### Minimum direct gaps of crystals of space group P-3m1

Values: minimum direct gaps of 11 crystals of space group P-3m1, obtained from r2SCAN+rVV10 calculations run in the unnamed plane-wave code. Mean atomic mass comes from the formula, not from the calculations.

| crystal | mean atomic mass (u) | minimum direct gap (eV) |
|---|---|---|
| AlBN2 | 16.5 | 2.6 |
| NiO2 | 30.2 | 1.5 |
| Sc2CCl2 | 34.6 | 1.4 |
| Ba2CaTi3O9 | 40.2 | 2.4 |
| Ba2SrTi3O9 | 43.3 | 2.4 |
| Zr3SnPb2O9 | 63.4 | 2.6 |
| HfSn3S8 | 65.9 | 1.0 |
| Pt2SnS6 | 77.9 | 1.4 |
| In2SeS | 85.2 | 1.0 |
| HfSeS | 96.5 | 1.3 |
| CdSb4Te7 | 124.4 | 0.3 |

Crystals with a higher mean atomic mass mostly have a smaller minimum direct gap. Zr3SnPb2O9 goes against this: its mean atomic mass is higher than that of NiO2 (63.4 u against 30.2 u), yet its minimum direct gap is larger (2.6 eV against 1.5 eV). For the 4 crystals that contain oxygen, the minimum direct gap averages 2.2 eV. For the others it averages 1.3 eV. These calculations do not show whether all of these crystals can be made. Some exist only on paper.